## Results for crystals of space group Pmmm: maximum zone-centre phonon frequency without LO shift, minimum optical phonon frequency, lattice parameter b and mean nearest-neighbour distance

So far I have finished 6 crystals of space group Pmmm. The table shows their maximum zone-centre phonon frequency without LO shift, minimum optical phonon frequency, lattice parameter b and mean nearest-neighbour distance, all calculated with optB88-vdW in SIESTA.

```
crystal	max. phonon at Γ, no LO shift (cm⁻¹)	min. optical phonon at Γ (cm⁻¹)	b (Å)	mean nearest-neighbour distance (Å)
CoCuAgSn	208.37	59	4.080	2.6760
ZnAgPt2	198.87	76	3.638	2.7363
ZnNi2Re	249.88	84	3.692	2.5608
NiPtRu2	211.31	123	3.805	2.5609
FeCoNiPt	244.30	127	3.660	2.5821
TiZnNi2	298.30	159	2.990	2.5372
```

As far as I can see, the minimum optical phonon frequency tends to follow the maximum zone-centre phonon frequency without LO shift: where the maximum zone-centre phonon frequency without LO shift is higher, the minimum optical phonon frequency is usually higher too. The trend fails for CoCuAgSn and ZnAgPt2. CoCuAgSn leads in maximum zone-centre phonon frequency without LO shift, 208.37 cm⁻¹ to 198.87 cm⁻¹, and yet its minimum optical phonon frequency of 59 cm⁻¹ is lower than the 76 cm⁻¹ of ZnAgPt2. Although CoCuAgSn (208.37 cm⁻¹) and NiPtRu2 (211.31 cm⁻¹) are nearly equal in maximum zone-centre phonon frequency without LO shift, they differ clearly in minimum optical phonon frequency, with 59 cm⁻¹ and 123 cm⁻¹ respectively. The minimum optical phonon frequency ranges from 59 cm⁻¹ for CoCuAgSn to 159 cm⁻¹ for TiZnNi2.